The table lists the maximum atomic spin moments of 17 crystals that contain manganese, as calculated with HSE06 in VASP 6.6.1. Prior to the calculations, each crystal structure had been relaxed with PBE. The mean atomic mass is given by the formula of each crystal and does not come from the calculations.

```
crystal            structure  max. spin moment of an atom (μB)  mean atomic mass (u)
MnCrO4                  Cmmm                               2.9                 28.49
LiMnAsO4                Pnma                               4.6                 28.69
MnO2                fluorite                               3.8                 28.98
KMnF3       cubic perovskite                               4.6                 30.21
ZrMnO3                   R3c                               4.5                 38.83
MnSi                   P2_13                               1.3                 41.51
HfTiMn2O6                 R3                               4.6                 43.22
Sr2MnSnO6              P-3m1                               3.0                 44.49
Mn3GaN                 Pm-3m                               3.3                 49.71
Mn2InBiO6                 R3                               4.2                 52.97
Ta2Mn2O7               Fd-3m                               4.6                 53.07
Ba2MnSnO6              P-3m1                               3.0                 54.43
Mn4AlCuSe8             F-43m                               4.2                 67.29
Mn2TeS                 P-6m2                               4.3                 67.38
MnPbS3                P6_3mc                               3.4                 71.66
Mn2TeSe                P-6m2                               4.4                 79.11
NaLiMn2Te4                Pm                               4.4                 81.28
```

No clear connection between the maximum atomic spin moment and the mean atomic mass can be seen among these crystals. Not all of the crystals considered here are necessarily accessible, since calculations of this kind do not decide that, and some exist only on paper.